## Current results on distance to the site's neighbours and change in volume per atom for point defects in crystals that contain tellurium

Below are the distance to the site's neighbours and change in volume per atom for 7 point defects in crystals that contain tellurium. I obtained every value from PBEsol calculations run in the unnamed plane-wave code.

| crystal | crystal structure | defect | mean distance to neighbours (Å) | change in volume (%) |
|---|---|---|---|---|
| Zn5CdTe3Se3 | P3m1 | Bi-doped, cell of 36 atoms | 2.64 | 1.263 |
| CdHg4Te5 | I-4m2 | Bi-doped, cell of 30 atoms | 3.03 | 2.565 |
| SbAs3Te3Se3 | P1 | Sn-doped, cell of 30 atoms | 2.97 | 0.340 |
| Sc2GeTe2Se2 | Imm2 | 25% As | 2.69 | 0.307 |
| CuAgHgGeTe4 | I-4 | Ga-doped, cell of 32 atoms | 2.63 | -0.336 |
| Mg6TeSeS4 | P3m1 | P-doped, cell of 48 atoms | 2.44 | 0.301 |
| Mg2Zn3Te5 | R3m | Bi-doped, cell of 30 atoms | 3.05 | 3.535 |

The distance to the site's neighbours ranges from 2.44 Å for P-doped Mg6TeSeS4 to 3.05 Å for Bi-doped Mg2Zn3Te5. On the whole, a larger distance to the site's neighbours is mostly found in the crystals whose change in volume per atom is larger. The trend fails for Bi-doped Zn5CdTe3Se3 and Sn-doped SbAs3Te3Se3. Bi-doped Zn5CdTe3Se3 leads in change in volume per atom, 1.263 % to 0.340 %, and yet its distance to the site's neighbours of 2.64 Å is smaller than the 2.97 Å of Sn-doped SbAs3Te3Se3.